**Values of change in volume per atom and density of states near the Fermi level for a set of point defects in crystals that contain nickel**

Each row of the table is one of 13 point defects in crystals that contain nickel. The change in volume per atom and density of states near the Fermi level are given for each. The calculations used PBE and were run in CP2K 2026.2.

| crystal | crystal structure | defect | change in volume (%) | DOS within 0.4 eV of the Fermi level (states/eV per atom) |
|---|---|---|---|---|
| Ta3NiSi4 | Pm | 25% As | 4.6 | 0.5 |
| SrNi2As2 | I4/mmm | 10% P, +3% biaxial strain in the (001) plane | -1.0 | 0.6 |
| Hf3Ni2Si3 | Cmcm | 16.7% Ge | 1.0 | 0.5 |
| Cd2Ni3Sn2 | C2/m | 10% In | -0.1 | 0.6 |
| Al3CoNiRu | P3m1 | 25% Pd | 0.8 | 0.5 |
| NiRu | R-3m | 25% Pt, −0.8% biaxial strain in the (0001) plane | 3.6 | 1.4 |
| NbNiSi | half-Heusler | 25% Co | -0.6 | 0.7 |
| NiPt3SiGe3 | Pm | 16.7% Pd | -0.1 | 0.3 |
| Al3Ni | Cmmm | 25% Pd | 2.2 | 0.4 |
| Ni2RuSi6 | P-3m1 | 25% Fe | -0.5 | 0.4 |
| SrNiAgAs2 | I-4m2 | 10% P, +2% biaxial strain in the (001) plane | -1.2 | 0.5 |
| Ni5Pt3Si4 | P3m1 | 25% Bi | 13.3 | 0.5 |
| Ni5Te8 | P-3m1 | Co-doped, cell of 26 atoms | 0.4 | 0.6 |

Now compare density of states near the Fermi level and change in volume per atom. In this table there is no clear relation between them.